The formation energies shown for these 10 crystals of space group P4/nbm are calculated values, obtained with PBEsol in GPAW. One column stands apart: the mean atomic mass follows from the composition, not from the calculations.

| crystal | mean atomic mass (u) | formation energy (eV/atom) |
|---|---|---|
| Cd4Pt | 128.9 | -0.0911 |
| LaIn6 | 118.3 | -0.2832 |
| LaGa6 | 79.6 | -0.4037 |
| GaInSe2 | 85.6 | -0.4011 |
| Na2SrV4O12 | 27.9 | -2.4433 |
| Na2CaV4O12 | 25.4 | -2.4395 |
| Ta4BC | 124.4 | -0.3804 |
| PtPb4 | 204.8 | -0.1370 |
| LaAl2BiO6 | 49.8 | -2.7463 |
| PtSn4 | 134.0 | -0.3181 |

Crystals with a higher mean atomic mass tend to have a higher formation energy as well. LaAl2BiO6 and Na2CaV4O12 do not fit the pattern. The mean atomic mass of LaAl2BiO6, 49.8 u, is higher than that of Na2CaV4O12, 25.4 u, but its formation energy is lower: -2.7463 eV/atom versus -2.4395 eV/atom.